Crystals that contain carbon: density of states near the Fermi level and Fermi velocity

We now look at 14 crystals that contain carbon. Their density of states near the Fermi level and Fermi velocity, as given below, come from LDA calculations carried out in VASP. All structures had first been relaxed with PBEsol, and the calculations were then done on those structures. The mean atomic mass is not a calculated result. It follows directly from the chemical formula.

```
crystal,structure,mean atomic mass (u),DOS within 0.2 eV of the Fermi level (states/eV per atom),mean Fermi velocity (×10⁵ m/s)
TaWC,P3m1,125.60,0.33,6.8
Ta2C,R-3m,124.64,0.62,3.9
TaC,WC type,96.48,0.80,3.8
TiWC,P3m1,81.24,0.40,2.2
ZrMoSnC,Pmm2,79.47,0.90,3.0
HfTiC,R3m,79.46,0.57,3.2
TaNbCN,P4/mmm,74.97,0.40,8.5
LuC2,I4/mmm,66.33,0.23,10.2
Nb2C,CdI2 type,65.94,0.52,2.7
TiTaCN,R3m,63.71,0.33,6.8
TiTaC2,P4/mmm,63.21,0.30,6.9
Nb2CN,R-3m,52.96,0.32,7.3
Zr2CN,P4/mmm,52.12,0.25,7.9
Ti2CN,P4/mmm,30.44,0.31,6.0
```

ZrMoSnC has the highest density of states near the Fermi level of the table, 0.90 states/eV per atom. At the other end is LuC2, with 0.23 states/eV per atom. Crystals with a higher Fermi velocity mostly have a lower density of states near the Fermi level, although this is a tendency rather than a strict rule. Compare TaNbCN with Ti2CN. Although the Fermi velocity of TaNbCN (8.5 ×10⁵ m/s) is higher than that of Ti2CN (6.0 ×10⁵ m/s), the density of states near the Fermi level of TaNbCN (0.40 states/eV per atom) is higher than that of Ti2CN (0.31 states/eV per atom). If we separate out the 5 crystals that contain nitrogen, their density of states near the Fermi level averages 0.32 states/eV per atom. For the rest, the average is 0.52 states/eV per atom.